Table of minimum optical phonon frequency, minimum direct gap, maximum zone-centre phonon frequency without LO shift and mean nearest-neighbour distance for crystals that contain tin

Here are 7 crystals that contain tin with their minimum optical phonon frequency, minimum direct gap, maximum zone-centre phonon frequency without LO shift and mean nearest-neighbour distance, calculated with SCAN using VASP 6.6.1.

```json
[
  {"crystal": "SrSnO3 (cubic perovskite)", "min. optical phonon at Γ (cm⁻¹)": 77.5, "minimum direct gap (eV)": 2.97, "max. phonon at Γ, no LO shift (cm⁻¹)": 697.8, "mean nearest-neighbour distance (Å)": 2.20},
  {"crystal": "TiNiSn (half-Heusler)", "min. optical phonon at Γ (cm⁻¹)": 230.0, "minimum direct gap (eV)": 1.38, "max. phonon at Γ, no LO shift (cm⁻¹)": 264.5, "mean nearest-neighbour distance (Å)": 2.54},
  {"crystal": "SiSn (P-6m2)", "min. optical phonon at Γ (cm⁻¹)": -32.7, "minimum direct gap (eV)": 0.35, "max. phonon at Γ, no LO shift (cm⁻¹)": 454.5, "mean nearest-neighbour distance (Å)": 2.48},
  {"crystal": "HfSnO3 (P4mm)", "min. optical phonon at Γ (cm⁻¹)": -126.5, "minimum direct gap (eV)": 2.44, "max. phonon at Γ, no LO shift (cm⁻¹)": 613.9, "mean nearest-neighbour distance (Å)": 2.08},
  {"crystal": "SnO2 (rutile)", "min. optical phonon at Γ (cm⁻¹)": 127.5, "minimum direct gap (eV)": 1.66, "max. phonon at Γ, no LO shift (cm⁻¹)": 777.7, "mean nearest-neighbour distance (Å)": 2.06},
  {"crystal": "HfSnO4 (Cmmm)", "min. optical phonon at Γ (cm⁻¹)": 115.5, "minimum direct gap (eV)": 2.99, "max. phonon at Γ, no LO shift (cm⁻¹)": 792.9, "mean nearest-neighbour distance (Å)": 2.07},
  {"crystal": "Ba2ZrSnO6 (P4/mmm)", "min. optical phonon at Γ (cm⁻¹)": 83.6, "minimum direct gap (eV)": 3.27, "max. phonon at Γ, no LO shift (cm⁻¹)": 707.6, "mean nearest-neighbour distance (Å)": 2.24}
]
```

Crystals with a larger minimum direct gap mostly have a higher maximum zone-centre phonon frequency without LO shift as well, though not in every case. SrSnO3 and SnO2 go the other way. The minimum direct gap is 2.97 eV for SrSnO3 and 1.66 eV for SnO2, so larger for SrSnO3, but the maximum zone-centre phonon frequency without LO shift of SrSnO3 is lower, 697.8 cm⁻¹ against 777.7 cm⁻¹. In terms of minimum direct gap, the range runs from 0.35 eV for SiSn up to 3.27 eV for Ba2ZrSnO6.

About the phonon table: frequencies shown with a minus sign are imaginary, so the structure they belong to is not stable as given.